For 10 crystals that contain bromine, the table gives the effective hole mass and mean nearest-neighbour distance. These values come from calculations with PBEsol, carried out in VASP.

```
crystal       structure  hole mass (mₑ)  mean nearest-neighbour distance (Å)
In3Br2Cl          P-6m2           0.210                                 3.19
Cs3Sn2PbBr9       P-3m1           0.060                                 3.13
Cs2Pb2Br3Cl3       P4mm           0.325                                 3.04
Cs2LiBiBr6       P4/mmm           1.541                                 2.96
SnBrCl             Cmmm           0.620                                 2.86
KYBr2Cl2            R3m           1.054                                 2.84
Ca2Mg2As2IBr       Pmm2           1.745                                 2.70
TiZnBr6             R-3           0.590                                 2.51
NaIBr2O2           Cmcm           1.858                                 2.19
Na4IBr3O12           R3           4.221                                 1.85
```

The effective hole mass and the mean nearest-neighbour distance tend to run against each other. Where the effective hole mass is larger, the mean nearest-neighbour distance is mostly smaller. The tendency does not always hold. For Cs2LiBiBr6 the effective hole mass is 1.541 mₑ, for TiZnBr6 it is 0.590 mₑ. The mean nearest-neighbour distance of Cs2LiBiBr6 is 2.96 Å, which is larger than the 2.51 Å of TiZnBr6. No crystal in the table exceeds In3Br2Cl in mean nearest-neighbour distance, which reaches 3.19 Å there, and none falls below Na4IBr3O12, at 1.85 Å.